This table covers 14 films that contain arsenic. For each, it gives the band gap, electron affinity and ionisation energy, calculated with MS2 in VASP 6.6.1. Structural relaxation was done separately, with PBEsol.

```
crystal,crystal structure,film,band gap (eV),electron affinity (eV),ionisation energy (eV)
CdGeAs2(110),I-42d,8.4 Å,0.69,4.409,5.104
AlIn2SbAs2(11-20),P3m1,8.7 Å,1.15,3.963,5.114
In3SbAsP(11-20),P3m1,4.3 Å,1.56,3.617,5.182
AlBBiAs(11-20),R3m,3.9 Å,1.43,3.762,5.196
Al2SbAs(11-20),P3m1,10.4 Å,1.28,3.952,5.229
Al2In3As4N(010),R3m,8.1 Å,0.92,4.359,5.279
Al6SbAs3P2(010),Cm,18.1 Å,0.96,4.402,5.363
Al3In2As5(100),Imm2,6.2 Å,0.52,4.852,5.375
Al2GaIn3As3P3(010),Cm,12.3 Å,1.35,4.073,5.425
AlIn4AsP4(11-20),R3m,6.2 Å,0.72,4.706,5.429
AlGa4AsP4(100),Imm2,7.8 Å,1.36,4.167,5.527
AlAs(110),zinc blende,18.1 Å,1.23,4.406,5.637
Al5As4P(100),I-4m2,8.0 Å,1.44,4.279,5.721
Ge15As2N18(0001),–,"8 Å, As at the surface",1.22,4.530,5.751
```

The electron affinity is largest for Al3In2As5(100), at 4.852 eV, and smallest for In3SbAsP(11-20), at 3.617 eV. A trend links the two properties. When the band gap is larger, the electron affinity is usually smaller. Compare Al5As4P(100) with Al2SbAs(11-20). The band gap of Al5As4P(100) is larger, at 1.44 eV against 1.28 eV. But its electron affinity is larger, at 4.279 eV against 3.952 eV.